**Crystals that contain tellurium and their effective electron mass and elastic constant C12**

We calculated the effective electron mass and elastic constant C12 of 7 crystals that contain tellurium with optB88-vdW, using SIESTA, and the results are listed below.

```
crystal     structure  electron mass (mₑ)  C12 (GPa)
Sc4GeTe7        P-3m1                 0.7      22.57
Zn4TeSe3          R3m                 0.1      46.74
ZnBeTeSe         P3m1                 0.1      35.96
ZnTe              R3m                 0.1      42.79
Mg5TeSe2S2      I-4m2                 0.2      26.96
MoTe2        P6_3/mmc                 0.6      38.59
Zn6Te2Se3S       P3m1                 0.1      48.42
```

On the whole, a higher elastic constant C12 goes with a smaller effective electron mass in this table. Expect some exceptions. The tendency does not hold for MoTe2 and ZnBeTeSe. The elastic constant C12 of MoTe2 is 38.59 GPa and that of ZnBeTeSe is 35.96 GPa, but the effective electron mass of MoTe2 (0.6 mₑ) is larger than that of ZnBeTeSe (0.1 mₑ). The highest elastic constant C12 in the table belongs to Zn6Te2Se3S (48.42 GPa). The lowest elastic constant C12 belongs to Sc4GeTe7 (22.57 GPa).